Results for crystals that contain sulfur: minimum optical phonon frequency, volume per atom and band gap

In the table I have put together the minimum optical phonon frequency, volume per atom and band gap of 9 crystals that contain sulfur. I calculated every value myself in VASP at the PBE level.

```
crystal,structure,min. optical phonon at Γ (cm⁻¹),volume per atom (Å³),band gap (eV)
ScBiSO2,I4mm,-47.5,16.171,1.69
LaAgSO,P3m1,15.8,22.355,0.17
Hg2TeS,P-4m2,17.6,31.765,0.00
MgHg4S5,R3m,20.1,26.184,0.00
BaCdSO,R3m,25.8,22.587,1.60
ZnSnSeS,P3m1,31.9,28.644,0.66
Zn4TeSe2S,P3m1,36.2,24.170,0.38
Zn3Se2S,Imm2,67.5,22.409,1.35
MgCdS2,R-3m,106.7,19.365,1.37
```

When I compared the band gap with the volume per atom, a larger band gap was most of the time linked to a smaller volume per atom. An example that breaks the pattern is BaCdSO compared with LaAgSO. Its band gap (1.60 eV) is larger than that of LaAgSO (0.17 eV), and still its volume per atom (22.587 Å³) is larger than the 22.355 Å³ of LaAgSO. I should mention that volumes from PBE are usually slightly larger than measured, which makes the densities slightly too low. Where the table gives a negative phonon frequency, the frequency is really imaginary. I take this to mean that the structure is not stable in this form. Calculations of this kind say nothing about whether all of these crystals can be made, and a few of them have only been described on paper.